The following table contains work function, surface energy and density of states near the Fermi level for 8 films with (001) faces that contain tin. The values were calculated with VASP at the PBE level.

```
crystal         crystal structure    film  work function (eV)  surface energy (J/m²)  DOS within 0.2 eV of the Fermi level (states/eV per atom)
Ag3Sn(001)                   Pmmn   5.3 Å                4.33                   0.55                                                      0.393
InSn2(001)                   P2_1   9.0 Å                3.86                   0.36                                                      0.451
Sn(001)                  I4_1/amd  12.1 Å                4.05                   0.39                                                      0.540
Ni3CuSn2(001)                Immm  19.1 Å                4.42                   0.79                                                      0.667
Ni3Au2Sn2(001)               C2/m  15.1 Å                4.35                   0.95                                                      0.727
Cd2Ni3Sn2(001)               C2/m   4.9 Å                4.31                   0.77                                                      0.740
Ni3Sn2(001)                  Pnma   8.2 Å                4.63                   1.10                                                      0.757
BaSn(001)                    Cmcm   9.5 Å                2.98                   0.51                                                      0.935
```

The surface energy is mostly higher where the work function is larger. Against this trend, the surface energy of Ag3Sn(001) (0.55 J/m²) is lower than that of Cd2Ni3Sn2(001) (0.77 J/m²), even though the work function of Ag3Sn(001) (4.33 eV) is larger than that of Cd2Ni3Sn2(001) (4.31 eV). A mean work function of 4.43 eV is found for the 4 crystals that contain nickel, compared with 3.80 eV for the remainder.